# Crystals of space group P3m1: formation energy, volume per atom and density

This table holds calculated formation energy, volume per atom and density for 10 crystals of space group P3m1. The method was rev-vdW-DF2, run in CP2K 2026.2.

| crystal | formation energy (eV/atom) | volume per atom (Å³) | density (g/cm³) |
|---|---|---|---|
| Nb4Ge3Pb4C5 | 0.79 | 20.51 | 7.482 |
| TaSi5Ge3C3 | 0.18 | 15.23 | 5.227 |
| WSnTe4 | 0.16 | 29.87 | 7.532 |
| Si3Ge5 | 0.05 | 22.54 | 4.120 |
| Si6GeC5 | -0.07 | 12.32 | 3.384 |
| WMo3Te6Se2 | -0.25 | 25.35 | 7.615 |
| TiSnTe4 | -0.36 | 31.15 | 6.014 |
| Ta2Se3S | -0.91 | 21.49 | 8.125 |
| Ti2SeS3 | -1.29 | 19.95 | 3.757 |
| ScAlN2 | -1.63 | 12.44 | 3.335 |

The largest volume per atom belongs to TiSnTe4, with 31.15 Å³. The smallest volume per atom belongs to Si6GeC5, with 12.32 Å³. Crystals with a larger volume per atom tend to have a higher density as well. The rule is not strict. Compare TiSnTe4 and Ta2Se3S. TiSnTe4 has the larger volume per atom, 31.15 Å³ against 21.49 Å³. But its density, 6.014 g/cm³, is lower than the 8.125 g/cm³ of Ta2Se3S. To find the density, divide the mean atomic mass (in u) by the volume per atom (in Å³). Then multiply by 1.6605 for g/cm³. The mean volume per atom is 28.79 Å³ for the 3 crystals that contain tellurium, and 17.78 Å³ for the rest.